# The band gaps of crystals of space group P3m1

The following table gathers calculated band gaps for 10 crystals of space group P3m1. The calculations were performed in VASP at the HSE06 level. The calculations start from structures that had been relaxed with r2SCAN. The mean atomic mass is not a result of the calculations but follows directly from the chemical formula.

```
crystal	mean atomic mass (u)	band gap (eV)
Hg4Se3S	133.92	0.0
Cd5HgTe4Se2	119.25	0.8
ZrHfSnSe6	95.81	0.0
Zn3HgTe2S2	89.51	0.2
AlPbP	88.39	0.0
ZnCdSe2	83.93	1.7
CdSiSbN	69.07	0.3
AlBAs2	46.91	1.0
ScAl3N4	22.74	4.3
ScBN2	20.95	2.4
```

A higher mean atomic mass tends to go with a smaller band gap in this table. The tendency does not hold for Cd5HgTe4Se2 and AlPbP. Although the mean atomic mass of Cd5HgTe4Se2 is higher (119.25 u as against 88.39 u), its band gap of 0.8 eV is larger than the 0.0 eV of AlPbP.